## Calculated outward shift of the neighbours, maximum shift of a host atom and density of states near the Fermi level of point defects in crystals that contain selenium

For 7 point defects in crystals that contain selenium, I calculated the outward shift of the neighbours, maximum shift of a host atom and density of states near the Fermi level with optB88-vdW in CP2K. The results are in the table below.

```
crystal     crystal structure                                                defect  mean outward shift of neighbours (Å)  max. shift of a host atom (Å)  DOS within 0.4 eV of the Fermi level (states/eV per atom)
Pt3Se4S2                 P3m1             S vacancy (site 1 of 2), cell of 35 atoms                                 0.076                          0.202                                                      0.257
NbW2MoSe8               P-6m2                    Se-on-W antisite, cell of 36 atoms                                 0.157                          0.223                                                      0.323
HfTaSe4                 P-3m1                   Hf-on-Ta antisite, cell of 24 atoms                                 0.036                          0.038                                                      0.326
TaWSe3S                  P3m1                    Se-on-S antisite, cell of 24 atoms                                 0.035                          0.036                                                      0.361
Zr2HfTaSe8               P2/m  Se vacancy (next to 2 Hf and 1 Zr), cell of 23 atoms                                 0.021                          0.058                                                      0.504
NbWTeSe3                 P3m1                           W vacancy, cell of 23 atoms                                 0.022                          0.318                                                      0.640
TaMoSe2S2               P-6m2                          Mo vacancy, cell of 23 atoms                                −0.014                          0.023                                                      0.691
```

There is a general tendency for the density of states near the Fermi level to be lower where the outward shift of the neighbours is larger. An exception can be seen in the Se-on-W antisite in NbW2MoSe8, whose outward shift of the neighbours (0.157 Å) is larger than that of the S vacancy in Pt3Se4S2 (0.076 Å), while its density of states near the Fermi level (0.323 states/eV per atom) is higher than that of the S vacancy in Pt3Se4S2 (0.257 states/eV per atom).

Of the crystals in the table, the Se-on-W antisite in NbW2MoSe8 has the largest outward shift of the neighbours, at 0.157 Å, and the Mo vacancy in TaMoSe2S2 has the smallest outward shift of the neighbours, at −0.014 Å. Of the crystals in the table, 4 contain tantalum. Their mean outward shift of the neighbours is 0.019 Å, while that of the others is 0.085 Å.